## Crystals of space group P4/mmm: elastic constant C44, electron–phonon coupling constant and Young's modulus

Below are 11 crystals of space group P4/mmm. For each one the table gives the elastic constant C44, electron–phonon coupling constant and Young's modulus, as calculated with PBEsol in the unnamed plane-wave code.

| crystal | C44 (GPa) | electron–phonon coupling λ | Young's modulus (GPa) |
|---|---|---|---|
| Ta3NbC4 | 174 | 0.777 | 534.4 |
| ZrHf3N4 | 123 | 0.699 | 415.9 |
| PtWMo2 | 193 | 0.667 | 342.0 |
| NbCo2Ru | 184 | 0.510 | 351.3 |
| TiAlMo2 | 63 | 0.438 | 200.2 |
| NbMo5 | 99 | 0.330 | 303.8 |
| TaMo7 | 103 | 0.308 | 319.8 |
| TaNbW2 | 72 | 0.281 | 227.1 |
| AgRh3 | 120 | 0.250 | 279.6 |
| HfTiC2 | 169 | 0.229 | 447.3 |
| TaCo2Ir | 208 | 0.229 | 421.0 |

ZrHf3N4 and TaCo2Ir have nearly the same Young's modulus (415.9 GPa and 421.0 GPa), but their electron–phonon coupling constant differs clearly: 0.699 against 0.229. There is no obvious link between Young's modulus and electron–phonon coupling constant among these crystals.